**A table of bulk modulus, lattice parameter a and elastic constant C13 for crystals of space group P3m1 that contain nitrogen**

The table gives calculated bulk modulus, lattice parameter a and elastic constant C13 for 10 crystals of space group P3m1 that contain nitrogen. The calculations were done in MACE 0.3.16 at the MACE-MPA-0+D3(BJ) level.

| crystal | bulk modulus (GPa) | a (Å) | C13 (GPa) |
|---|---|---|---|
| Al5GaN6 | 182 | 3.121 | 90.5 |
| ScAlInN3 | 221 | 3.131 | 115.4 |
| GaAlN2 | 178 | 3.141 | 78.5 |
| YScAlN3 | 193 | 3.188 | 88.8 |
| Ga2BiN3 | 133 | 3.291 | 73.3 |
| Al2GaIn3N6 | 142 | 3.327 | 84.9 |
| YAlN2 | 141 | 3.430 | 106.4 |
| GaIn5N6 | 125 | 3.504 | 80.6 |
| ScInN2 | 117 | 3.531 | 82.0 |
| Ga6As5N | 76 | 3.892 | 47.1 |

The highest elastic constant C13 we found belongs to ScAlInN3, at 115.4 GPa. The lowest belongs to Ga6As5N, at 47.1 GPa. Crystals with a higher bulk modulus mostly also have a higher elastic constant C13.

One case that goes against this is GaAlN2 compared with YAlN2. With a bulk modulus of 178 GPa against 141 GPa, GaAlN2 has the higher bulk modulus, but its elastic constant C13 of 78.5 GPa is lower than the 106.4 GPa of YAlN2. Ga2BiN3 compared with ScInN2 does not follow the tendency either. With 133 GPa against 117 GPa, Ga2BiN3 has the higher bulk modulus, yet Ga2BiN3 has an elastic constant C13 of 73.3 GPa, which is lower than the 82.0 GPa we got for ScInN2. On average, the elastic constant C13 is 94.1 GPa for the 6 crystals that contain aluminium and 70.8 GPa for the rest.